### Values of density of states near the Fermi level and Fermi velocity for a set of crystals that contain platinum

Here we consider 6 crystals that contain platinum and report their density of states near the Fermi level and Fermi velocity, which were calculated at the LDA (VWN) level with FLEUR. Keep in mind where the structures come from. They were relaxed earlier with LDA. A note on the mass column. No calculation is needed for it. It comes from the chemical formula alone.

```
crystal                DOS within 0.2 eV of the Fermi level (states/eV per atom)  mean atomic mass (u)  mean Fermi velocity (×10⁵ m/s)
Au2PtIr (P-6m2)                                                             1.24                 195.3                             3.1
Au2PdPt (P-6m2)                                                             0.55                 173.9                             6.3
NiAu2Pt (P-6m2)                                                             0.98                 161.9                             3.5
CdNiPt2 (C2/m)                                                              0.95                 140.3                             3.4
PtGeAs (half-Heusler)                                                       0.45                 114.2                             7.8
NiPtSi2 (P4mm)                                                              0.25                  77.5                             5.8
```

- In this set, Au2PtIr has the highest density of states near the Fermi level: 1.24 states/eV per atom. NiPtSi2 lies at the other end, with 0.25 states/eV per atom.
- A rough rule holds in this set. A higher density of states near the Fermi level tends to come with a higher mean atomic mass. Treat it as a tendency only.
- Not every pair follows the trend. For NiAu2Pt the density of states near the Fermi level is 0.98 states/eV per atom and the mean atomic mass is 161.9 u. For Au2PdPt they are 0.55 states/eV per atom and 173.9 u. So NiAu2Pt has the higher density of states near the Fermi level, but its mean atomic mass is lower.
- The mean density of states near the Fermi level is 0.92 states/eV per atom for the 3 crystals that contain gold. It is 0.55 states/eV per atom for the others in the table.